For 13 films with (11-20) faces that contain carbon I have computed the mean nearest-neighbour distance and surface energy with PET-OMat-S, using UPET. The results are collected in the table below.

```
crystal         crystal structure    film  mean nearest-neighbour distance (Å)  surface energy (J/m²)
SiSnC2(11-20)                 R3m  10.0 Å                                1.926                    1.7
Al4C3(11-20)                 R-3m   5.0 Å                                1.954                    1.9
Si3C(11-20)                  P3m1  10.1 Å                                2.003                    0.6
SiPbC2(11-20)                P3m1   8.5 Å                                2.005                    0.9
K2PdC2(11-20)               P-3m1  10.4 Å                                2.057                    0.3
ZrMoCN(11-20)                P3m1   6.0 Å                                2.071                    2.2
HfMoC(11-20)                 P3m1   6.3 Å                                2.087                    2.6
TaW2C3(11-20)               P-6m2   7.3 Å                                2.118                    3.3
Ge3C(11-20)                 P-6m2   9.1 Å                                2.122                   -0.1
MgSnTeC(11-20)                R3m   5.8 Å                                2.169                    0.1
ScTaC2(11-20)                R-3m   4.8 Å                                2.172                    3.2
Cs2PtC2(11-20)              P-3m1   5.8 Å                                2.173                    0.1
ZrHfC2(11-20)                R-3m   9.8 Å                                2.221                    3.1
```

For these crystals, surface energy and mean nearest-neighbour distance seem to vary independently of one another. The mean nearest-neighbour distance ranges from 1.926 Å for SiSnC2(11-20) to 2.221 Å for ZrHfC2(11-20).